**Crystals of space group P-42_1m: transverse speed of sound, formation energy and elastic constant C11**

Values of transverse speed of sound, formation energy and elastic constant C11 are given for 6 crystals of space group P-42_1m. All were calculated with SevenNet-0 in SevenNet 0.13.0.

| crystal | transverse speed of sound (km/s) | formation energy (eV/atom) | C11 (GPa) |
|---|---|---|---|
| TiSiO4 | 5.7 | −2.769 | 317.11 |
| MgSb2O6 | 3.6 | −1.680 | 206.43 |
| HfGeO4 | 3.6 | −2.548 | 255.60 |
| Y2Si3P4O3 | 2.9 | −1.487 | 121.51 |
| Y2Si3As4O3 | 2.0 | −1.340 | 92.12 |
| TlBiF4 | 1.2 | −2.200 | 36.85 |

Across the table, the formation energy ranges from −2.769 eV/atom for TiSiO4 to −1.340 eV/atom for Y2Si3As4O3. The table shows a tendency for the elastic constant C11 to be lower in crystals whose formation energy is higher. An exception is Y2Si3P4O3: its formation energy is higher than that of TlBiF4 (−1.487 eV/atom against −2.200 eV/atom), but its elastic constant C11 is higher (121.51 GPa against 36.85 GPa).